This table summarizes calculated values of longitudinal speed of sound, transverse speed of sound and formation energy for 9 crystals of space group Cmmm that contain palladium. Each value comes from MACE-MPA-0, as implemented in MACE 0.3.16.

<table>
<tr><th>crystal</th><th>longitudinal speed of sound (km/s)</th><th>transverse speed of sound (km/s)</th><th>formation energy (eV/atom)</th></tr>
<tr><td>Fe4PdRu</td><td>5.269</td><td>2.35</td><td>0.1193</td></tr>
<tr><td>Co2NiPd</td><td>5.905</td><td>3.31</td><td>0.0847</td></tr>
<tr><td>Ni3Pd</td><td>5.706</td><td>3.01</td><td>0.0578</td></tr>
<tr><td>Fe4Co3Pd</td><td>5.882</td><td>3.01</td><td>-0.0095</td></tr>
<tr><td>TiNbPd14</td><td>4.900</td><td>2.49</td><td>-0.3189</td></tr>
<tr><td>SrPd4Pt</td><td>4.034</td><td>2.12</td><td>-0.4242</td></tr>
<tr><td>SrPd3Pt2</td><td>3.979</td><td>2.08</td><td>-0.4689</td></tr>
<tr><td>LaNi2Pd3</td><td>4.456</td><td>2.29</td><td>-0.4738</td></tr>
<tr><td>LaNiPd4</td><td>4.342</td><td>2.20</td><td>-0.5395</td></tr>
</table>

A higher longitudinal speed of sound generally goes along with a higher transverse speed of sound in this set. Not every pair follows this pattern. Although Fe4PdRu has a higher longitudinal speed of sound than TiNbPd14, 5.269 km/s versus 4.900 km/s, its transverse speed of sound of 2.35 km/s is lower than that of TiNbPd14, which is 2.49 km/s. Among these crystals, Co2NiPd has the highest transverse speed of sound, at 3.31 km/s, while SrPd3Pt2 has the lowest, at 2.08 km/s.